Calculated work function and density of states near the Fermi level for films with (001) faces

For 6 films with (001) faces, we calculated the work function and density of states near the Fermi level with RPBE in Quantum ESPRESSO, and the results are gathered in the table below. All structures had first been relaxed with PBEsol, and the calculations were then done on those structures.

```
crystal      crystal structure    film  work function (eV)  DOS within 0.2 eV of the Fermi level (states/eV per atom)
Pt(001)                    fcc   9.8 Å                5.49                                                      1.743
PtSi(001)                 Pnma   8.9 Å                4.71                                                      0.428
NiSi(001)                 Pnma   8.3 Å                4.30                                                      0.440
Ta2C(001)                 Pbcn  10.7 Å                3.44                                                      0.504
Ti3CN2(001)             I4/mmm   6.4 Å                2.68                                                      0.332
TiN(001)             rock salt   4.2 Å                2.42                                                      0.561
```

For the work function, the two extremes are Pt(001), at 5.49 eV, and TiN(001), at 2.42 eV. For this set of crystals, the work function and the density of states near the Fermi level vary without any clear link between them.